Calculated band gap, lattice parameter a and effective electron mass of crystals of space group Imma that contain oxygen

A table of 12 crystals of space group Imma that contain oxygen is given below, with the band gap, lattice parameter a and effective electron mass of each. These quantities were computed with r2SCAN, and VASP 6.6.1 was used for the calculations.

```
crystal    band gap (eV)  a (Å)  electron mass (mₑ)
LuAlO3             5.175   5.17                 0.7
Be4SO3             4.822   5.75                 0.5
LaYZr2O7           3.930   7.53                 0.8
BaZrTi2O7          2.877   6.94                 0.9
SrTiO3             2.300   5.53                 0.6
Al2CdS2O2          1.701   6.44                 0.3
BaTi2SnO7          1.697   6.92                 0.5
Zn2SnO4            1.546   6.01                 0.2
Cd2SnO4            0.800   6.43                 0.2
Sr3SiO             0.406   7.12                 0.1
Ca3SiO             0.324   6.65                 0.1
BaPbO3             0.297   6.05                 0.5
```

The band gap does not follow the lattice parameter a in any clear way for the crystals listed here. Of all crystals in the table, LaYZr2O7 has the largest lattice parameter a, 7.53 Å, while LuAlO3 has the smallest lattice parameter a, 5.17 Å.

Whether all of these crystals can be made is not shown by calculations of this kind, and some of them exist only on paper.